### Sheets that contain oxygen: work function and layer spacing

Calculated values of work function and layer spacing for 6 sheets that contain oxygen follow. Method: r2SCAN+D3(BJ). Program: VASP.

```
crystal,form,work function (eV),layer spacing (Å)
CuO2,2 layers,7.864,3.9607
CoO2,3 layers,8.082,4.3188
IrO2,"turned 180°, O over O",6.720,4.6451
In2O,"turned 180°, In over a deeper In",4.256,6.8264
TiClO,2 layers,5.147,7.5730
TiBrO,2 layers,4.833,7.9343
```

- In most cases, the work function is smaller where the layer spacing is larger.
- CoO2 runs against this: its layer spacing is larger than that of CuO2 (4.3188 Å against 3.9607 Å), yet its work function is larger (8.082 eV against 7.864 eV).
- The largest layer spacing belongs to TiBrO, at 7.9343 Å. The smallest layer spacing belongs to CuO2, at 3.9607 Å.